# Density of states near the Fermi level, volume per atom and formation energy for crystals that contain palladium

Given below: density of states near the Fermi level, volume per atom and formation energy of 9 crystals that contain palladium. All values were calculated with rev-vdW-DF2, using VASP 6.6.1.

```
crystal     structure  DOS within 0.2 eV of the Fermi level (states/eV per atom)  volume per atom (Å³)  formation energy (eV/atom)
Ni2Pd2SiGe       P4mm                                                       0.16                13.218                       -0.56
NiPdSi2        Pmc2_1                                                       0.25                13.497                       -0.50
Pd2Si        P6_3/mmc                                                       0.48                14.200                       -0.49
TiNb2PdSi4         Pm                                                       0.44                15.188                       -0.46
TaNbPdS6           Cm                                                       0.16                19.213                       -0.98
PdTeSe           P3m1                                                       0.46                22.160                       -0.32
PdSnSe4          P2/m                                                       0.26                22.509                       -0.33
TiPdTe4         P-3m1                                                       0.52                26.183                       -0.48
ZrPdTe4          P2/m                                                       0.55                27.575                       -0.50
```

The volume per atom tends to be larger where the density of states near the Fermi level is higher. Pd2Si and PdSnSe4 go against this. Pd2Si has the higher density of states near the Fermi level (0.48 states/eV per atom against 0.26 states/eV per atom), yet its volume per atom is smaller: 14.200 Å³ against 22.509 Å³. Average density of states near the Fermi level of the 3 crystals that contain tellurium: 0.51 states/eV per atom. Of the others: 0.29 states/eV per atom.